Defect formation energy, outward shift of the neighbours and maximum shift of a host atom of point defects in crystals that contain gallium

For 11 point defects in crystals that contain gallium, the defect formation energy, outward shift of the neighbours and maximum shift of a host atom were computed at the SevenNet-0 level in SevenNet and are listed here.

```
crystal,crystal structure,defect,defect formation energy (eV),mean outward shift of neighbours (Å),max. shift of a host atom (Å)
AlGaIn2N4,P3m1,"In-on-Ga antisite, cell of 32 atoms",1.089,0.136,0.18
Al5GaN6,P31m,"Ga-on-N antisite (site 1 of 3), cell of 36 atoms",8.976,0.387,0.82
Ga3SbAsP,P3m1,"P-on-As antisite, cell of 24 atoms",-0.098,-0.067,0.07
Ga2InAs3,Pm,"Ga-on-As antisite (site 3 of 6), cell of 24 atoms",1.083,-0.028,0.11
ScGaN2,Cm,"Sc-on-Ga antisite, +1% biaxial strain in the (11-20) plane, cell of 32 atoms",-2.751,0.102,0.14
Sc8Al2GaInN12,P-1,"Sc vacancy (site 1 of 4), cell of 23 atoms",8.021,0.130,0.14
GaSe,–,"Se-on-Ga antisite, sheet, cell of 36 atoms",0.657,0.130,0.21
AlGaCu2S4,I-4,"Cu vacancy (site 2 of 2), +2.25% biaxial strain in the (001) plane, cell of 31 atoms",0.265,-0.018,0.06
Y3Sc2GaN6,P3m1,"Sc-on-Y antisite (site 3 of 3), cell of 36 atoms",-0.545,-0.084,0.10
Sc4GaInN6,C2/m,"Sc vacancy (site 1 of 2), cell of 23 atoms",7.396,0.146,0.17
Li3Ga2Ag3,P-6m2,"Ga vacancy (site 2 of 2), cell of 23 atoms",0.949,0.014,0.09
```

There was a general trend in the table for the outward shift of the neighbours to be larger when the maximum shift of a host atom was larger. Comparing the Sc-on-Y antisite in Y3Sc2GaN6 with the Cu vacancy in AlGaCu2S4 gave an exception. The Sc-on-Y antisite in Y3Sc2GaN6 had a larger maximum shift of a host atom, 0.10 Å against 0.06 Å, and still an outward shift of the neighbours that was smaller, −0.084 Å against −0.018 Å. At the top of the range for maximum shift of a host atom was the Ga-on-N antisite in Al5GaN6 with 0.82 Å. At the bottom was the Cu vacancy in AlGaCu2S4 with 0.06 Å. Each defect was neutral, and atoms were exchanged with the pure elements in computing its energy.